Scope: 9 crystals that contain niobium. Quantities: density and formation energy. Method: MS0, run in VASP.

```
crystal	density (g/cm³)	formation energy (eV/atom)
Nb3V3CoRh (R3)	8.389	-0.196
NbWSiC (Pmm2)	9.756	0.102
NbMo3 (Fm-3m)	9.856	-0.091
TaNbN2 (P-6)	11.058	-1.171
Nb4CN3 (Cmmm)	8.155	-0.880
TaNbAl10Pt4 (Cmmm)	9.098	-0.686
Nb6As5P (P-62m)	7.836	-0.766
TaNbC2 (P-6m2)	11.184	-0.396
Nb6CoRh (Pm-3)	9.085	-0.177
```

For these crystals, the formation energy is not a useful indicator of the density. Mean formation energy: −0.751 eV/atom for the 3 crystals that contain tantalum, −0.335 eV/atom for the rest. The extremes of formation energy are 0.102 eV/atom for NbWSiC and −1.171 eV/atom for TaNbN2.